# Gallium-doped crystals: calculated change in volume per atom and distance to the site's neighbours

This table holds the change in volume per atom and distance to the site's neighbours that I calculated for 17 gallium-doped crystals. The calculations were done with PBEsol in CP2K 2026.2.

```
crystal   crystal structure                      defect  change in volume (%)  mean distance to neighbours (Å)
Ge                 P6_3/mmc  Ga-doped, cell of 32 atoms                 -0.48                           2.4440
InAgSe2               I-42d  Ga-doped, cell of 40 atoms                 -1.14                           2.4581
Hg2TeSe                 R3m  Ga-doped, cell of 28 atoms                 -0.73                           2.5616
HgZnTe2                 R3m  Ga-doped, cell of 28 atoms                  1.26                           2.7897
AgSnSe2                R-3m  Ga-doped, cell of 28 atoms                 -1.90                           2.7327
AlInAsP                Pmm2  Ga-doped, cell of 24 atoms                 -0.09                           2.4186
InNi3Sn2             P6/mmm  Ga-doped, cell of 36 atoms                 -0.81                           2.5460
InAs               wurtzite  Ga-doped, cell of 36 atoms                 -1.17                           2.5105
CaSb2                  Cmcm  Ga-doped, cell of 24 atoms                 -0.88                           3.0962
SiGe2Sn                P3m1  Ga-doped, cell of 32 atoms                  0.34                           2.4743
Cd2SnSe3              P-3m1  Ga-doped, cell of 24 atoms                 -2.29                           2.8766
W2B                  I4/mcm  Ga-doped, cell of 24 atoms                  3.06                           2.4754
Au5Sn                   R32  Ga-doped, cell of 24 atoms                  0.21                           2.9400
ZnCdTe2               P-4m2  Ga-doped, cell of 32 atoms                  0.08                           2.7606
CdHgTeSe               P3m1  Ga-doped, cell of 36 atoms                 -0.27                           2.6169
ZnCdSeS                 R3m  Ga-doped, cell of 32 atoms                  1.29                           2.4602
Ti5Si3             P6_3/mcm  Ga-doped, cell of 32 atoms                  0.47                           2.7286
```

In this table, knowing the distance to the site's neighbours of a crystal tells me little about its change in volume per atom. The distance to the site's neighbours hardly separates Ga-doped InAgSe2 from Ga-doped W2B (2.4581 Å against 2.4754 Å). The change in volume per atom, however, does: -1.14 % for Ga-doped InAgSe2, 3.06 % for Ga-doped W2B. The largest change in volume per atom in the table belongs to Ga-doped W2B (3.06 %), the smallest to Ga-doped Cd2SnSe3 (-2.29 %).